For 10 films with (11-20) faces, we calculated the band gap and surface energy with PBEsol, using Quantum ESPRESSO. The results are collected in the table below.

```
crystal,crystal structure,film,band gap (eV),surface energy (J/m²)
TiO(11-20),WC type,7.0 Å,0.000,2.45
WN(11-20),wurtzite,7.2 Å,0.000,1.75
Al3Ir(11-20),R-3m,8.6 Å,0.000,1.68
AlB2N3(11-20),P3m1,8.2 Å,2.263,1.31
FeSe(11-20),NiAs type,7.4 Å,0.000,0.78
Zn2BeS3(11-20),P3m1,5.5 Å,2.300,0.56
Ge3C(11-20),R3m,3.6 Å,0.488,0.56
Ba2TlPCl2(11-20),P-6m2,6.6 Å,0.172,0.43
MgZnPI(11-20),P3m1,4.3 Å,2.248,0.31
Na3YCl6(11-20),R-3,7.0 Å,4.694,0.27
```

At the top of the range in surface energy sits TiO(11-20) with 2.45 J/m², and at the bottom Na3YCl6(11-20) with 0.27 J/m². In most cases, the crystal with the higher surface energy has the smaller band gap. Against the tendency, the band gap of AlB2N3(11-20) is larger than that of Ba2TlPCl2(11-20) (2.263 eV against 0.172 eV), even though AlB2N3(11-20) has the higher surface energy (1.31 J/m² against 0.43 J/m²).